The table below collects the minimum direct gaps for 7 crystals that contain sodium, computed with HSE06+D3(BJ) in VASP 6.6.1. Before any of these calculations, the crystal structures had been relaxed with PBE, which is another method. One column doesn't come from the calculations at all. The mean atomic mass follows directly from each formula.

```
crystal,mean atomic mass (u),minimum direct gap (eV)
NaInTe2 (I4/mcm),98.3,1.52
NaI (rock salt),74.9,4.61
Na6BiSb (P-6m2),58.6,0.47
NaAgS (Pnma),54.3,1.06
NaBr (rock salt),51.4,5.29
NaCl (rock salt),29.2,6.38
NaF (rock salt),21.0,8.26
```

If we look down the minimum direct gap column, NaF has the largest minimum direct gap, 8.26 eV, while Na6BiSb has the smallest minimum direct gap, 0.47 eV. Most of the time, the crystal with the larger minimum direct gap is the one with the lower mean atomic mass. Take NaInTe2 and Na6BiSb, though. The minimum direct gap of NaInTe2 is larger, 1.52 eV to 0.47 eV, but its mean atomic mass, at 98.3 u, is higher than the 58.6 u of Na6BiSb. Look at this series, where one element moves down its group and nothing else changes: NaF 8.26 eV, NaCl 6.38 eV, NaBr 5.29 eV, NaI 4.61 eV. The minimum direct gap goes down every time.